What follows is a table of volume per atom, density and formation energy for 10 crystals that contain niobium, computed with CP2K at the rev-vdW-DF2 level. The mean atomic mass listed here follows from the formula and is therefore independent of the calculations.

```
crystal      structure  volume per atom (Å³)  mean atomic mass (u)  density (g/cm³)  formation energy (eV/atom)
NbWSe2S2            Pm                  20.2                 83.13              6.8                      −0.926
TaNbCN              Cm                  11.2                 74.97             11.1                      −0.880
NbSnSe2S2         P3m1                  22.4                 72.28              5.4                      −0.549
NbSnS4           P-6m2                  20.9                 56.64              4.5                      −0.654
Nb2Mo2Si7Ge       P4mm                  14.5                 53.91              6.2                      −0.353
NbMo3Te6Se2         Cm                  25.8                108.69              7.0                      −0.365
TaNbN2           P-6m2                  10.8                 75.47             11.6                      −1.449
Ta3NbC4           Cmmm                  11.0                 85.47             12.8                      −0.733
Ti3Nb3Al2C4      P-3m1                  13.1                 43.69              5.5                      −0.765
NbSeS              R3m                  20.6                 67.98              5.5                      −1.083
```

As a rule, though not without exceptions, the crystals whose density is higher are those whose volume per atom is smaller. One departure from this trend is NbMo3Te6Se2: its density of 7.0 g/cm³ is higher than that of Ti3Nb3Al2C4 (5.5 g/cm³), yet its volume per atom, 25.8 Å³, is larger than the 13.1 Å³ of Ti3Nb3Al2C4. The atoms of NbMo3Te6Se2 are heavier on average than those of Ti3Nb3Al2C4, at 108.69 u against 43.69 u. This is the entire reason why NbMo3Te6Se2 is the denser crystal even though its volume per atom is larger, because density is the mean atomic mass divided by the volume per atom. The volume per atom is largest for NbMo3Te6Se2, with 25.8 Å³, and smallest for TaNbN2, with 10.8 Å³.